Calculated elastic constant C33 and density for crystals of four elements

Calculations with MACE-MPA-0 in MACE were carried out for 10 crystals of four elements, and the resulting elastic constant C33 and density are tabulated below. Unlike the other values, the mean atomic mass is obtained from the formula alone.

| crystal | C33 (GPa) | density (g/cm³) | mean atomic mass (u) |
|---|---|---|---|
| Zn2Fe6BN (P4/mmm) | 320.58 | 7.4 | 49.06 |
| Rb4CoAuC4 (P-3m1) | 227.56 | 4.1 | 64.58 |
| Cu2Ag3PdSn2 (R3m) | 139.25 | 9.5 | 99.32 |
| SrAl2SnO6 (P-3m1) | 273.19 | 4.8 | 35.63 |
| Ti4In2NO (P-3m1) | 268.89 | 6.4 | 56.39 |
| VCo2Pt2Ge (P-6m2) | 299.12 | 12.7 | 105.27 |
| EuTi2PbO6 (P4/mmm) | 307.25 | 7.4 | 55.09 |
| AuPd2SnSb (P3m1) | 139.11 | 10.6 | 130.06 |
| RbLaPb2O6 (P4/mmm) | 208.25 | 7.7 | 73.48 |
| Zr2AlRh4Sb (R-3m) | 202.22 | 9.2 | 92.85 |

The elastic constant C33 ranges from 139.11 GPa for AuPd2SnSb to 320.58 GPa for Zn2Fe6BN. Crystals with a higher elastic constant C33 tend to have a lower mean atomic mass. An exception is VCo2Pt2Ge: its elastic constant C33 is higher than that of Rb4CoAuC4 (299.12 GPa against 227.56 GPa), yet its mean atomic mass is higher (105.27 u against 64.58 u). For the 3 crystals that contain tin, the elastic constant C33 averages 183.85 GPa. The remaining crystals average 261.98 GPa.